## Films that contain oxygen: ionisation energy, band gap and electron affinity

The values in the table are not measured but calculated: ionisation energy, band gap and electron affinity for 8 films that contain oxygen, obtained with WC in GPAW. The structures were not relaxed with the same method: that step was done earlier with r2SCAN.

```
crystal       crystal structure    film  ionisation energy (eV)  band gap (eV)  electron affinity (eV)
Li5AlO4(010)               Pmmn  12.8 Å                    4.77            3.3                     1.5
CaWO4(101)               I4_1/a  14.2 Å                    6.07            4.0                     2.1
YAsO4(001)               I4_1/a  11.1 Å                    7.35            3.9                     3.5
ZrSiO4(110)            I4_1/amd   9.4 Å                    7.79            4.2                     3.6
ZrGeO4(010)              P2_1/c   7.0 Å                    7.39            2.8                     4.6
TiWO5(100)               Pmn2_1   7.6 Å                    7.05            2.1                     5.0
SiGeO4(010)                Cmmm   6.1 Å                    7.96            2.6                     5.3
GeO2(0001)               P3_221   7.6 Å                    8.20            2.9                     5.3
```

Splitting the table helps: the 3 crystals that contain germanium average 5.1 eV in electron affinity, while the others average 3.1 eV. On the whole, a higher ionisation energy goes with a larger electron affinity in this table. Check ZrSiO4(110) and TiWO5(100) for yourself. ZrSiO4(110) has the higher ionisation energy (7.79 eV, against 7.05 eV for TiWO5(100)), yet its electron affinity (3.6 eV) is smaller than that of TiWO5(100) (5.0 eV).